## Calculated ionisation energy, minimum direct gap and electron affinity of films that contain antimony

Using SIESTA with PBE, the ionisation energy, minimum direct gap and electron affinity were calculated for 7 films that contain antimony, and the results are collected below.

\begin{tabular}{lrrrrr}
\hline
crystal & crystal structure & film & ionisation energy (eV) & minimum direct gap (eV) & electron affinity (eV) \\
\hline
Li3Sb(0001) & P6\_3/mmc & 16.7 Å & 2.80 & 1.664 & 2.094 \\
AlSb(10-10) & wurtzite & 7.6 Å & 4.77 & 1.216 & 3.612 \\
Ga2SbP(11-20) & – & 8 Å, Sb at the surface & 4.56 & 1.075 & 3.719 \\
In2SbP(11-20) & R3m & 8.9 Å & 4.75 & 0.944 & 3.807 \\
Ga4SbAsP2(11-20) & – & 8 Å, As at the surface & 4.79 & 1.175 & 3.873 \\
AlIn2SbAs2(11-20) & P3m1 & 6.6 Å & 4.90 & 0.578 & 4.351 \\
Al3GaSb2P2(11-20) & R3m & 6.2 Å & 4.90 & 0.161 & 4.738 \\
\hline
\end{tabular}

The table shows a tendency for ionisation energy and electron affinity to increase together: where the ionisation energy is higher, the electron affinity is mostly larger. AlSb(10-10) and Ga2SbP(11-20) run against this tendency. The ionisation energy of AlSb(10-10) is higher (4.77 eV against 4.56 eV), yet its electron affinity is smaller (3.612 eV against 3.719 eV). Of the crystals listed, 3 contain aluminium. Their mean ionisation energy is 4.86 eV, while that of the others is 4.22 eV.